In this exercise we work with 9 crystals of space group Pmn2_1, whose mean nearest-neighbour distance, formation energy and density were computed at the LDA level in GPAW.

```
crystal   mean nearest-neighbour distance (Å)  formation energy (eV/atom)  density (g/cm³)
IrPS                                   2.2311                      −0.880              9.3
In2AsP                                 2.5383                      −0.215              5.4
GaAlP2                                 2.3490                      −0.492              3.3
NiPdSn2                                2.5566                      −0.395              9.7
Ga2AsP                                 2.3724                      −0.344              4.8
InHO2                                  1.4263                      −1.722              6.4
CoPtSiGe                               2.3294                      −0.555             10.9
Al2AsP                                 2.3740                      −0.535              3.1
WMoTe4                                 2.7021                      −0.210              9.1
```

Reading down the column, CoPtSiGe has the highest density, 10.9 g/cm³, and Al2AsP the lowest, 3.1 g/cm³. No clear connection between density and formation energy can be read from these values. Averaged over the 5 crystals that contain phosphorus, the density comes to 5.2 g/cm³, compared with 9.0 g/cm³ for the rest.